Point defects in crystals that contain germanium and their calculated distance to the site's neighbours and change in volume per atom

Listed below are the distance to the site's neighbours and change in volume per atom of 11 point defects in crystals that contain germanium, as calculated using MACE-MPA-0 and the MACE 0.3.16 code.

```
crystal      crystal structure                      defect  mean distance to neighbours (Å)  change in volume (%)
Si3Ge3N8                    Pm                    16.7% Al                            1.834                  0.07
Si2Ge                     P3m1  Mg-doped, cell of 24 atoms                            2.524                  2.62
Pd4Pt2Si2Ge               Amm2  Fe-doped, cell of 36 atoms                            2.379                 −1.17
FeCo2Ge                Heusler  Mn-doped, cell of 32 atoms                            2.492                  0.23
SiGeSn2                   P3m1                    12.5% Ga                            2.586                  0.55
Ge2SnTe2Se                P3m1   S-doped, cell of 24 atoms                            2.515                 −2.51
SrNi2Ge               P6_3/mmc  Pd-doped, cell of 32 atoms                            2.564                  0.78
GeNi2O4                 spinel  Bi-doped, cell of 28 atoms                            2.327                  6.15
Si2GeN4                 P2_1/m  In-doped, cell of 28 atoms                            2.049                  3.61
BeGeP2                   I-42d   B-doped, cell of 32 atoms                            2.046                 −1.91
Si5Ge7                    P3m1                    14.3% As                            2.488                  0.25
```

In the present data, the distance to the site's neighbours gives no reliable indication of the change in volume per atom. Among the crystals considered, Bi-doped GeNi2O4 has the largest change in volume per atom (6.15 %) and S-doped Ge2SnTe2Se the smallest (−2.51 %).